We calculated the electron affinity, ionisation energy and band gap of 10 films with (110) faces with RPBE in GPAW 26.7.0, and the table summarizes the results. Structural relaxation was done beforehand with PBEsol.

```
crystal       crystal structure                    film  electron affinity (eV)  ionisation energy (eV)  band gap (eV)
Mg2Si(110)         antifluorite                  11.2 Å                    3.52                     3.9          0.351
BPC2(110)                P222_1                  14.3 Å                    4.52                     4.9          0.425
InAlN2(110)              P4/mmm                   8.8 Å                    3.04                     3.6          0.565
AlSb(110)                     –  9 Å, Sb at the surface                    3.86                     4.6          0.740
Al2SbP(110)                   –   9 Å, P at the surface                    4.08                     4.9          0.840
PbS(110)              rock salt                  16.7 Å                    3.46                     4.4          0.904
CdSe(110)             rock salt                   4.0 Å                    4.03                     5.0          0.958
GaP(110)            zinc blende                  11.5 Å                    4.00                     5.2          1.206
ZnTe(110)           zinc blende                   4.3 Å                    2.61                     5.2          2.561
Li2GeO3(110)             Cmc2_1                   4.8 Å                    2.03                     5.4          3.377
```

The band gap ranges from 0.351 eV for Mg2Si(110) to 3.377 eV for Li2GeO3(110). The ionisation energy and the band gap tend to go together in this table: a higher ionisation energy usually comes with a larger band gap. BPC2(110) and PbS(110) go against this trend. BPC2(110) has the higher ionisation energy of the two (4.9 eV against 4.4 eV), yet its band gap (0.425 eV) is smaller than that of PbS(110) (0.904 eV).